The table lists the distance to the site's neighbours and gap between filled and empty levels of 12 point defects in crystals that contain oxygen, calculated with HSE06 in the unnamed code.

```json
[
  {"crystal": "RbReO4", "crystal structure": "I4_1/a", "defect": "Tc-doped, cell of 48 atoms", "mean distance to neighbours (Å)": 1.700, "gap between filled and empty levels (eV)": 5.431},
  {"crystal": "SiO2", "crystal structure": "C2/c", "defect": "Ge-doped, cell of 24 atoms", "mean distance to neighbours (Å)": 1.726, "gap between filled and empty levels (eV)": 7.099},
  {"crystal": "TiO2", "crystal structure": "P4_2/mnm", "defect": "Sn-doped, cell of 24 atoms", "mean distance to neighbours (Å)": 2.040, "gap between filled and empty levels (eV)": 3.503},
  {"crystal": "SrTiO3", "crystal structure": "cubic perovskite", "defect": "Ce-doped, cell of 40 atoms", "mean distance to neighbours (Å)": 2.119, "gap between filled and empty levels (eV)": 3.390},
  {"crystal": "Cu2O", "crystal structure": "Pn-3m", "defect": "Na-doped, cell of 24 atoms", "mean distance to neighbours (Å)": 2.141, "gap between filled and empty levels (eV)": 2.003},
  {"crystal": "HfO2", "crystal structure": "P2_1/c", "defect": "Rh-doped, cell of 24 atoms", "mean distance to neighbours (Å)": 2.142, "gap between filled and empty levels (eV)": 2.005},
  {"crystal": "CdSbO3", "crystal structure": "R3", "defect": "In-doped, cell of 40 atoms", "mean distance to neighbours (Å)": 2.192, "gap between filled and empty levels (eV)": 0.000},
  {"crystal": "ZrO2", "crystal structure": "P2_1/c", "defect": "Zn-doped, cell of 24 atoms", "mean distance to neighbours (Å)": 2.223, "gap between filled and empty levels (eV)": 1.741},
  {"crystal": "La2O3", "crystal structure": "P-3m1", "defect": "Er-doped, cell of 45 atoms", "mean distance to neighbours (Å)": 2.426, "gap between filled and empty levels (eV)": 5.305},
  {"crystal": "SrCaO4", "crystal structure": "C2", "defect": "Yb-doped, cell of 54 atoms", "mean distance to neighbours (Å)": 2.456, "gap between filled and empty levels (eV)": 2.265},
  {"crystal": "Ca3GeO", "crystal structure": "Pm-3m", "defect": "S-doped, cell of 40 atoms", "mean distance to neighbours (Å)": 2.555, "gap between filled and empty levels (eV)": 0.535},
  {"crystal": "BaWO4", "crystal structure": "I4_1/a", "defect": "Cs-doped, cell of 24 atoms", "mean distance to neighbours (Å)": 2.991, "gap between filled and empty levels (eV)": 0.476}
]
```

In the table, the largest distance to the site's neighbours belongs to Cs-doped BaWO4 (2.991 Å) and the smallest distance to the site's neighbours to Tc-doped RbReO4 (1.700 Å). As a tendency, crystals whose distance to the site's neighbours is larger have a smaller gap between filled and empty levels. A counterexample is Er-doped La2O3, whose distance to the site's neighbours of 2.426 Å is larger than the 2.141 Å of Na-doped Cu2O, while its gap between filled and empty levels, 5.305 eV, is larger than the 2.003 eV found for Na-doped Cu2O. Nearly equal in distance to the site's neighbours (2.426 Å and 2.456 Å), Er-doped La2O3 and Yb-doped SrCaO4 differ clearly in gap between filled and empty levels (5.305 eV and 2.265 eV).